In this table you will find 7 crystals of two elements. I computed their Fermi velocity and density of states near the Fermi level with optB88-vdW, running VASP. These values rest on structures that had already been relaxed, using PBEsol rather than the present method. The mean atomic mass in the table is not a result of the calculations. It follows directly from the formula.

| crystal | mean atomic mass (u) | mean Fermi velocity (×10⁵ m/s) | DOS within 0.2 eV of the Fermi level (states/eV per atom) |
|---|---|---|---|
| YB2 (P6/mmm) | 37 | 6.090 | 0.31 |
| TaC (rock salt) | 96 | 9.495 | 0.32 |
| CoSi2 (fluorite) | 38 | 7.638 | 0.34 |
| YO (zinc blende) | 52 | 3.900 | 0.76 |
| VNi2 (Immm) | 56 | 3.562 | 0.85 |
| NbAg (P4/mmm) | 100 | 5.466 | 0.94 |
| NiW (CsCl type) | 121 | 3.306 | 1.30 |

If we sort the table by Fermi velocity, NiW comes at one end with 3.306 ×10⁵ m/s and TaC at the other with 9.495 ×10⁵ m/s. Where the density of states near the Fermi level is higher, the Fermi velocity is mostly lower. Not every pair fits. For TaC and YB2 the density of states near the Fermi level is 0.32 states/eV per atom and 0.31 states/eV per atom, the Fermi velocity 9.495 ×10⁵ m/s and 6.090 ×10⁵ m/s, so TaC has the higher Fermi velocity in spite of its higher density of states near the Fermi level.